### Comparing crystals with the Heusler structure by elastic constant C12 and Drude plasma energy

Here are 11 crystals with the Heusler structure, each with its elastic constant C12 and Drude plasma energy as calculated using PBE in VASP 6.6.1.

| crystal | C12 (GPa) | Drude plasma energy (eV) |
|---|---|---|
| MnRh2Sn | 168.09 | 4.464 |
| ZnAg2Ge | 81.31 | 6.867 |
| TiGa2Ag | 84.12 | 4.493 |
| AlRu2Mo | 205.06 | 3.667 |
| FeRu2Bi | 134.60 | 3.780 |
| ScInAg2 | 80.19 | 4.547 |
| AlRu2W | 252.48 | 3.935 |
| Li2CdPb | 28.29 | 6.872 |
| MgCd2Ag | 59.90 | 7.976 |
| LiPd2Sn | 104.64 | 7.231 |
| LiMg2Zn | 30.01 | 6.760 |

The Drude plasma energy spans the range from 3.667 eV for AlRu2Mo to 7.976 eV for MgCd2Ag. As a loose trend, the Drude plasma energy is lower in those crystals whose elastic constant C12 is higher.

The comparison of LiPd2Sn with ScInAg2 goes against the trend. With 104.64 GPa to 80.19 GPa, LiPd2Sn has the higher elastic constant C12, but with 7.231 eV to 4.547 eV, its Drude plasma energy is the higher of the two. Among the 3 crystals that contain ruthenium, the mean Drude plasma energy comes to 3.794 eV, whereas the other crystals average 6.151 eV.